We calculated the elastic constant C12 and mean nearest-neighbour distance of 13 crystals that contain carbon with MACE-MPA-0, using MACE 0.3.16. The table shows the results.

```
crystal    structure  C12 (GPa)  mean nearest-neighbour distance (Å)
Hf4AlCdC2      P-6m2      83.20                               2.4686
LaAl2C        P6_222     108.30                               2.3440
Ta3VC2      P6_3/mmc     230.25                               2.3074
Sc2Hf3C4N        R3m     112.78                               2.2905
ScZnInC2       P-4m2      81.73                               2.2706
TiAlMoC       P6_3mc     138.71                               2.2585
GeC        rock salt     123.06                               2.2270
ZnSnTeC          R3m      38.94                               2.2268
Ta3Nb3CN2       P3m1     174.35                               2.1742
HfTiAl4C5        R3m     172.47                               2.0604
Ga2CO           P3m1      87.69                               1.9782
Al2CO          I-42d     125.51                               1.9398
Si3C13          P3m1      87.32                               1.6460
```

The elastic constant C12 of Ta3VC2, 230.25 GPa, is the highest value in the table, and that of ZnSnTeC, 38.94 GPa, is the lowest. No clear connection between the mean nearest-neighbour distance and the elastic constant C12 can be seen in this table. Although TiAlMoC and ZnSnTeC are close in mean nearest-neighbour distance (2.2585 Å against 2.2268 Å), their elastic constants C12 are clearly apart: 138.71 GPa for TiAlMoC and 38.94 GPa for ZnSnTeC.